The table lists ionisation energy and minimum direct gap for 21 films that contain scandium. All values were calculated with PBE in CP2K. Geometries were taken from PBEsol relaxations done before these calculations.

```
crystal             crystal structure                   film  ionisation energy (eV)  minimum direct gap (eV)
Sc2Si2O7(110)                    C2/m                 10.2 Å                   7.350                    4.263
ScAlMgO4(11-20)                   R3m                  6.5 Å                   5.762                    3.768
MgScGaO4(11-20)                   R3m                  6.6 Å                   5.958                    3.251
ScNbO4(100)                    Pmn2_1                  6.8 Å                   6.067                    2.524
CuScO2(11-20)                P6_3/mmc                  6.4 Å                   4.328                    2.195
ScGa2InO6(10-10)                P-3m1                  5.7 Å                   6.697                    2.173
ScAgS2(11-20)                     R3m                  3.7 Å                   5.903                    2.112
Sc2AlGa3N6(10-10)                P31m                  4.9 Å                   4.223                    1.695
Sc2Al3InN6(10-10)                P31m                  4.9 Å                   4.327                    1.619
ScAlP2(11-20)                    P3m1                  8.0 Å                   5.160                    1.435
Y2ScGaN4(11-20)                   R3m                  6.6 Å                   3.338                    1.374
ScInN2(11-20)                    P3m1                  5.3 Å                   4.409                    1.206
YSc2InN4(100)                   I-4m2                  9.3 Å                   3.721                    1.019
YScAl2N4(11-20)                  R-3m                  7.8 Å                   3.391                    1.006
Sc5Al3B2N10(11-20)                  –  8 Å, B at the surface                   3.670                    0.955
Sc4GaN5(110)                     C2/m                  8.9 Å                   3.470                    0.940
YScInN3(110)                     I4mm                  9.4 Å                   3.688                    0.894
ScN(001)                    rock salt                  4.5 Å                   3.297                    0.471
YSc2N3(110)                    I4/mmm                  4.6 Å                   2.900                    0.351
Sc2TeSe2(100)                   I-4m2                  8.2 Å                   5.372                    0.296
Sc5InN6(100)                     C2/m                 14.3 Å                   3.451                    0.161
```

7.350 eV for Sc2Si2O7(110) is the highest ionisation energy listed. The lowest is 2.900 eV, for YSc2N3(110). Crystals with a higher ionisation energy mostly have a larger minimum direct gap as well.

Against the trend, Sc2TeSe2(100) has a higher ionisation energy than Y2ScGaN4(11-20), 5.372 eV against 3.338 eV, and a minimum direct gap that is smaller, 0.296 eV against 1.374 eV. Of the crystals listed, 12 contain nitrogen. For them the ionisation energy averages 3.657 eV. The remaining crystals average 5.844 eV.